This table holds 17 crystals with the Heusler structure. The lattice parameter a, density of states near the Fermi level and Fermi velocity shown for each were calculated with PBEsol in ABINIT.

| crystal | a (Å) | DOS within 0.2 eV of the Fermi level (states/eV per atom) | mean Fermi velocity (×10⁵ m/s) |
|---|---|---|---|
| VBeFe2 | 5.433 | 0.819 | 2.367 |
| LiCrRu2 | 5.762 | 0.800 | 3.535 |
| Al2CoCu | 5.772 | 0.510 | 5.606 |
| AlCo2Ru | 5.781 | 0.752 | 3.030 |
| AlCu2Ru | 5.859 | 0.597 | 3.790 |
| Al2RhRu | 5.941 | 0.302 | 7.817 |
| Al2CoAg | 6.001 | 0.559 | 5.371 |
| Al2CoAu | 6.007 | 0.602 | 5.147 |
| TiAlRu2 | 6.027 | 0.884 | 3.379 |
| AlRu2Mo | 6.057 | 0.912 | 2.533 |
| Al2CuAg | 6.156 | 0.384 | 8.941 |
| TaWMo2 | 6.335 | 0.455 | 7.386 |
| TaNbW2 | 6.414 | 0.683 | 7.062 |
| TaNb2W | 6.476 | 1.019 | 6.310 |
| LuInPd2 | 6.613 | 0.454 | 7.307 |
| LuPd2Sn | 6.618 | 0.436 | 5.727 |
| Li2MgIn | 6.639 | 0.303 | 10.025 |

On the whole, Fermi velocity falls as density of states near the Fermi level rises in this table, though not in every case. Among the exceptions I count TaNb2W and AlCo2Ru. Here the crystal with the higher density of states near the Fermi level, TaNb2W (1.019 states/eV per atom against 0.752 states/eV per atom), has the higher Fermi velocity (6.310 ×10⁵ m/s against 3.030 ×10⁵ m/s). I also find an exception in TaNbW2 and Al2CoCu. With a higher density of states near the Fermi level than Al2CoCu (0.683 states/eV per atom versus 0.510 states/eV per atom), TaNbW2 still has a higher Fermi velocity, 7.062 ×10⁵ m/s versus 5.606 ×10⁵ m/s.